**Band gap, effective electron mass and effective hole mass of crystals that contain caesium**

What we had here were 9 crystals that contain caesium, and for each of them we calculated the band gap, effective electron mass and effective hole mass with rSCAN, using GPAW 26.7.0. All the crystal structures had been relaxed beforehand with r2SCAN, and those were the structures the calculations used.

```
crystal,structure,band gap (eV),electron mass (mₑ),hole mass (mₑ)
Cs3AuSe,P6_3/mmc,2.027,0.59,3.08
Cs3AuTe,P6_3/mmc,2.243,0.58,2.93
CsF,rock salt,6.079,0.41,1.95
CsPbCl3,cubic perovskite,2.375,0.28,0.21
CsKGe2I6,R3m,1.180,0.33,0.19
CsPbICl2,P4/mmm,1.809,0.19,0.18
CsGeI3,R3m,1.129,0.26,0.17
CsPbI2Cl,P4/mmm,1.704,0.19,0.16
CsPbI3,cubic perovskite,1.647,0.18,0.15
```

When we lined up band gap against effective hole mass, the crystals with a larger band gap mostly had a larger effective hole mass too, though not in every case. CsF and Cs3AuSe were among the cases that broke the trend. With 6.079 eV, CsF had a band gap that was larger than the 2.027 eV of Cs3AuSe, and still its effective hole mass of 1.95 mₑ was smaller than the 3.08 mₑ of Cs3AuSe. Looking down the band gap column, CsF came out on top with 6.079 eV, while CsGeI3 was at the other end with 1.129 eV.